For 6 crystals of space group P2/m that contain phosphorus, the table gives the lattice parameter b, lattice parameter a and formation energy as calculated with SevenNet-l3i5 in SevenNet. The formula gives the mean atomic mass, so no calculation enters it.

<table>
<tr><th>crystal</th><th>mean atomic mass (u)</th><th>b (Å)</th><th>a (Å)</th><th>formation energy (eV/atom)</th></tr>
<tr><td>Nb6P5C</td><td>60</td><td>3.4522</td><td>6.16</td><td>−0.77</td></tr>
<tr><td>Rb2Cd8As3P3</td><td>87</td><td>4.5210</td><td>7.81</td><td>−0.22</td></tr>
<tr><td>Ti6P5C</td><td>38</td><td>3.3675</td><td>6.02</td><td>−1.13</td></tr>
<tr><td>Ta6P5C</td><td>104</td><td>3.4108</td><td>6.17</td><td>−0.67</td></tr>
<tr><td>TaAsP</td><td>96</td><td>3.3687</td><td>7.71</td><td>−0.54</td></tr>
<tr><td>Rb2Cd8AsP5</td><td>81</td><td>4.4447</td><td>7.70</td><td>−0.21</td></tr>
</table>

Of all crystals in the table, Rb2Cd8As3P3 has the largest lattice parameter b (4.5210 Å) and Ti6P5C the smallest (3.3675 Å). The table shows a tendency for lattice parameter b and formation energy to rise together. Compare Nb6P5C with TaAsP: Nb6P5C has the larger lattice parameter b, 3.4522 Å against 3.3687 Å, while its formation energy of −0.77 eV/atom is lower than the −0.54 eV/atom of TaAsP. Ti6P5C and Ta6P5C have nearly the same lattice parameter b (3.3675 Å and 3.4108 Å), but clearly different formation energies (−1.13 eV/atom and −0.67 eV/atom). The 3 crystals that contain carbon have a mean lattice parameter b of 3.4102 Å, the others one of 4.1115 Å.